**Crystals of space group Amm2: bulk modulus, Poisson's ratio and volume per atom**

The bulk modulus, Poisson's ratio and volume per atom of 10 crystals of space group Amm2 were calculated with MACE-MPA-0, using MACE, and are collected in the table.

```
crystal	bulk modulus (GPa)	Poisson's ratio	volume per atom (Å³)
Ba3LaTaAl3O12	147.14	0.27	12.570
MgZnCd2S4	49.74	0.35	25.208
La2Ag3Pt3	73.46	0.36	21.557
WMo4C5	386.65	0.31	10.288
ZrHf3Al12	120.78	0.23	16.971
Al2In4B2Sb3As5	55.12	0.34	25.787
Zn3CuO4	119.07	0.38	12.350
TaCr2CN2	260.15	0.28	9.154
TaReW	348.59	0.33	16.294
Ni2PdPtRu2Si3	202.79	0.34	12.907
```

The largest volume per atom belongs to Al2In4B2Sb3As5 (25.787 Å³) and the smallest to TaCr2CN2 (9.154 Å³). Where the bulk modulus is higher, the volume per atom is mostly smaller. The tendency does not hold for TaReW and Zn3CuO4. Although TaReW has the higher bulk modulus of the two (348.59 GPa, 119.07 GPa), its volume per atom of 16.294 Å³ is larger than the 12.350 Å³ of Zn3CuO4. The mean volume per atom is 12.673 Å³ over the 3 crystals that contain tantalum and 17.867 Å³ over the remainder.

Bear in mind that some of these crystals exist only on paper, and calculations like these cannot tell whether all of them can be made.